The following table contains calculated band gaps for 13 crystals that contain oxygen. The calculations were done with HSE06 in the unnamed code. The structures used here are those obtained from an earlier relaxation with PBE. The column with the mean atomic mass is determined by the formula of each crystal rather than by the calculations.

```
crystal,band gap (eV),mean atomic mass (u)
LiO (P4_2/mmc),0.000,11
CO2 (P4_12_12),8.890,15
MgO (P6_3mc),5.060,20
CaMnO2 (I4_1/amd),3.789,32
SnSO5 (Pnma),2.022,33
SrCaNb2O6 (P4/mmm),0.000,41
ScTi2BiO6 (R3),0.000,45
Hf2TiSnO8 (P2),4.715,54
Lu4Ti3O12 (R-3),4.237,54
ZrHfO4 (I4_1md),5.361,56
SrRu2PbO6 (Pmma),0.000,59
BaSrHfSnO6 (Pmmm),4.852,62
TiRuPb2O6 (Fm-3m),0.000,66
```

The mean band gap is 4.976 eV among the 3 crystals that contain hafnium and 2.400 eV among the others. Within this set, the band gap and the mean atomic mass vary without any evident connection.